Please find below the density, elastic constant C12, Poisson's ratio and elastic constant C44 of 6 crystals that contain germanium, which I calculated with PBE+D3 in SIESTA.

\begin{tabular}{lrrrrr}
\hline
crystal & structure & density (g/cm³) & C12 (GPa) & Poisson's ratio & C44 (GPa) \\
\hline
Cs2GeF6 & Fm-3m & 4.1 & 12.1 & 0.351 & 5.0 \\
CaMgGe & half-Heusler & 3.0 & 13.8 & 0.214 & 22.5 \\
ZnCu2GeTe4 & I-42m & 5.9 & 53.3 & 0.342 & 29.7 \\
ZnCu2GeSe4 & I-42m & 5.4 & 58.1 & 0.349 & 35.2 \\
ZnGeAs2 & I-42d & 5.2 & 53.1 & 0.270 & 50.5 \\
GeO2 & P4\_2/mnm & 5.9 & 147.9 & 0.263 & 113.7 \\
\hline
\end{tabular}

Crystals with a higher density tend, on the whole, to have a higher elastic constant C12 as well. An exception can be seen in Cs2GeF6, whose density (4.1 g/cm³) is higher than that of CaMgGe (3.0 g/cm³), while its elastic constant C12 (12.1 GPa) is lower than that of CaMgGe (13.8 GPa). Taking separately the 3 crystals that contain zinc, I find a mean density of 5.5 g/cm³, compared with 4.3 g/cm³ for the other crystals.